Calculated electron affinity, ionisation energy and band gap of films that contain gallium

The following table gives electron affinity, ionisation energy and band gap for 14 films that contain gallium. The values were obtained with LDA, as implemented in CP2K 2026.2. Before these calculations, all structures had been relaxed with PBEsol.

| crystal | crystal structure | film | electron affinity (eV) | ionisation energy (eV) | band gap (eV) |
|---|---|---|---|---|---|
| Sc3Ga2N5(110) | I4/mmm | 4.4 Å | 3.73 | 4.213 | 0.485 |
| AlGa2SbAs2(100) | Pmn2_1 | 4.1 Å | 3.85 | 5.287 | 1.433 |
| GaInSbP(11-20) | P3m1 | 4.2 Å | 3.91 | 5.473 | 1.562 |
| GaInP2(100) | Pmn2_1 | 4.0 Å | 3.97 | 5.870 | 1.900 |
| Al2Ga2InP5(100) | I-4m2 | 3.9 Å | 3.99 | 5.650 | 1.659 |
| GaAlN2(11-20) | P3m1 | 4.7 Å | 4.15 | 5.738 | 1.588 |
| GaSb(10-10) | wurtzite | 7.5 Å | 4.22 | 4.687 | 0.472 |
| GaCuSeS(010) | Cc | 11.5 Å | 4.34 | 5.328 | 0.987 |
| Ga3AlAs4(11-20) | R3m | 10.0 Å | 4.37 | 5.070 | 0.699 |
| Ga3AlN4(010) | Cm | 4.7 Å | 4.41 | 5.850 | 1.436 |
| Al2GaBSb2As2(010) | Cm | 10.0 Å | 4.50 | 5.175 | 0.678 |
| Ga2AsP(001) | C2/m | 6.7 Å | 4.52 | 5.067 | 0.550 |
| GaHO2(010) | Pnma | 7.4 Å | 4.52 | 7.014 | 2.490 |
| GaInAsN(11-20) | P3m1 | 5.6 Å | 4.91 | 5.307 | 0.393 |

In general, the ionisation energy is higher where the band gap is larger. The tendency fails for Ga3AlAs4(11-20) and GaInAsN(11-20). Although Ga3AlAs4(11-20) has the larger band gap, 0.699 eV against 0.393 eV, its ionisation energy of 5.070 eV is lower than the 5.307 eV of GaInAsN(11-20).